Films with (001) faces: work function and mean nearest-neighbour distance

The table lists the work function and mean nearest-neighbour distance of 7 films with (001) faces, all calculated with PBEsol in the unnamed plane-wave code.

| crystal | crystal structure | film | work function (eV) | mean nearest-neighbour distance (Å) |
|---|---|---|---|---|
| TiAl4Mo(001) | C2/m | 6.0 Å | 4.24 | 2.6635 |
| YbCdTe2(001) | – | 12 Å, Cd at the surface | 4.95 | 3.0551 |
| LaAs(001) | rock salt | 6.1 Å | 3.64 | 2.9453 |
| LiCu4As3S4(001) | – | 11 Å, Li at the surface | 4.45 | 2.2310 |
| Cu(001) | – | 14 Å, Cu at the surface | 4.67 | 2.4994 |
| TaSi2(001) | – | 8 Å, Si at the surface | 4.15 | 2.5424 |
| HfPtSi(001) | Pnma | 18.7 Å | 4.25 | 2.5429 |

The mean nearest-neighbour distance spans from LiCu4As3S4(001), at 2.2310 Å, to YbCdTe2(001), at 3.0551 Å. In this table, mean nearest-neighbour distance and work function show no clear relation.